**Values of elastic constant C12, electron mean free path at 300 K, Poisson's ratio and longitudinal speed of sound for crystals of space group P4/mmm**

Calculations with PBEsol in the unnamed plane-wave code gave elastic constant C12, electron mean free path at 300 K, Poisson's ratio and longitudinal speed of sound for 17 crystals of space group P4/mmm. The table collects the results.

```
crystal    C12 (GPa)  electron mean free path at 300 K (nm)  Poisson's ratio  longitudinal speed of sound (km/s)
ZrHf3N4       235.03                                      6           0.2532                                6.38
NiAgIr2       225.48                                      4           0.3363                                4.84
NbMo3         221.27                                     18           0.3105                                6.36
Hf2TaNbC4     191.88                                      7           0.2011                                6.89
HfRu2Ge       180.31                                     16           0.3464                                5.11
Al3PtRu2      176.69                                     16           0.2903                                6.00
TiTaGe2       168.87                                      3           0.3312                                4.89
BaNaNb2O6     156.21                                     16           0.2652                                7.63
CuRu3         155.54                                      3           0.2864                                6.30
ScTiN2        145.27                                      6           0.1990                               10.13
ZrHfSiGe      144.26                                     12           0.3244                                4.85
TaWSi2Ge2     143.51                                     13           0.1846                                6.11
TaWGe4        140.21                                     11           0.1896                                5.55
AuPd          138.82                                     40           0.3821                                3.99
Ti2GaMo       123.05                                      5           0.3243                                5.78
Ti5Al4Cu       72.30                                      5           0.2654                                6.97
In4NiAg        55.76                                     16           0.3351                                3.71
```

Averaged over the 4 crystals that contain titanium, the electron mean free path at 300 K is 5 nm. Averaged over the others, it is 14 nm. In this table the Poisson's ratio and the electron mean free path at 300 K show no clear relation.